Below are the lattice parameter b and lattice parameter c of 6 crystals of space group C2/c. Each value was computed with RPBE in SIESTA.

| crystal | b (Å) | c (Å) |
|---|---|---|
| ZnP2O6 | 9.334 | 4.9950 |
| Mg3ZnO4 | 6.128 | 5.3111 |
| SiC | 6.490 | 5.3163 |
| HfTi2N3 | 9.340 | 5.3874 |
| SiGe | 8.029 | 6.9494 |
| SiSn | 8.668 | 7.3719 |

No crystal in the table exceeds the lattice parameter b of HfTi2N3, which is 9.340 Å, and none falls below that of Mg3ZnO4, which is 6.128 Å. Sorted by lattice parameter b, the crystals show no systematic order in lattice parameter c.